## A look at surface energy, ionisation energy and band gap in films with (11-20) faces

Here are 10 films with (11-20) faces, each with its surface energy, ionisation energy and band gap. The numbers come from calculations with PBE, run in Quantum ESPRESSO 7.5.

| crystal | crystal structure | film | surface energy (J/m²) | ionisation energy (eV) | band gap (eV) |
|---|---|---|---|---|---|
| AlCuTe2(11-20) | R-3m | 8.0 Å | 0.0 | 5.2 | 1.9 |
| Pb5TeS4(11-20) | R-3m | 4.3 Å | 0.2 | 4.8 | 1.7 |
| In5Sb2As2P(11-20) | R3m | 8.9 Å | 0.4 | 4.8 | 0.8 |
| GaInAs2(11-20) | R3m | 4.2 Å | 0.4 | 5.2 | 1.5 |
| BeTe(11-20) | wurtzite | 16.0 Å | 0.4 | 5.2 | 2.2 |
| SrCd2Sb2(11-20) | P-3m1 | 9.6 Å | 0.4 | 4.0 | 0.6 |
| AlB2SbP2(11-20) | P3m1 | 3.6 Å | 0.6 | 5.3 | 1.3 |
| Ga4As3P(11-20) | R3m | 8.0 Å | 0.6 | 5.0 | 1.1 |
| ScGaIn2O6(11-20) | P-6m2 | 3.4 Å | 0.8 | 6.3 | 2.1 |
| SrZn2N2(11-20) | P-3m1 | 7.1 Å | 1.0 | 3.5 | 0.3 |

BeTe(11-20) has the largest band gap in the table. The smallest belongs to SrZn2N2(11-20). In most cases, the crystals with the higher ionisation energy also show the larger band gap. Compare AlB2SbP2(11-20) with AlCuTe2(11-20). The ionisation energy is 5.3 eV for AlB2SbP2(11-20) and 5.2 eV for AlCuTe2(11-20). The band gap is 1.3 eV for AlB2SbP2(11-20) and 1.9 eV for AlCuTe2(11-20). So AlB2SbP2(11-20) has the higher ionisation energy but the smaller band gap. Among the crystals, 3 contain tellurium. Their mean band gap is 1.9 eV, compared with 1.1 eV for the others. Take BeTe(11-20) and AlB2SbP2(11-20). Their ionisation energy is almost equal, at 5.2 eV and 5.3 eV. Yet the band gap is 2.2 eV for one and 1.3 eV for the other.